This table contains 17 crystals that contain lead with their band gaps, calculated with mBJ in VASP. Input structures: relaxed with PBEsol. Mean atomic mass is derived from the formula, not from the calculations.

| crystal | band gap (eV) | mean atomic mass (u) |
|---|---|---|
| SiGe2PbN4O2 (P1) | 2.7 | 47 |
| ScPb2BiO6 (P4/mmm) | 0.5 | 76 |
| TiPbTeO2 (P4mm) | 0.5 | 83 |
| Pb4TeSe3 (C2/m) | 0.9 | 149 |
| ScNbPb2O6 (Pmm2) | 2.8 | 65 |
| SnPbTeS (R3m) | 0.5 | 121 |
| PbTiO3 (R3m) | 2.6 | 61 |
| CaHfTiPbO6 (Pm) | 3.6 | 57 |
| Sr2HfPbO6 (P4/mmm) | 3.0 | 66 |
| SrTi2PbO6 (P4/mmm) | 2.1 | 49 |
| ZrSnPb2O6 (P4/mmm) | 3.5 | 72 |
| Cd2PbS3 (Cc) | 2.8 | 88 |
| CsAgPb2I6 (P4/mmm) | 2.1 | 142 |
| Sr2ZrPbO6 (P4/mmm) | 1.5 | 57 |
| Hf3SnPb2O9 (P4/mmm) | 3.1 | 81 |
| Sr2TiPbO6 (P4/mmm) | 1.0 | 53 |
| HfSnPb2O6 (P4/m) | 3.4 | 81 |

For Sr2TiPbO6 1.0 eV, Sr2ZrPbO6 1.5 eV, Sr2HfPbO6 3.0 eV, where only one element changes down its group, each step raises band gap. In this table, mean atomic mass does not follow band gap in any clear way. Mean band gap: 0.6 eV for the 3 crystals that contain tellurium, 2.5 eV for the rest.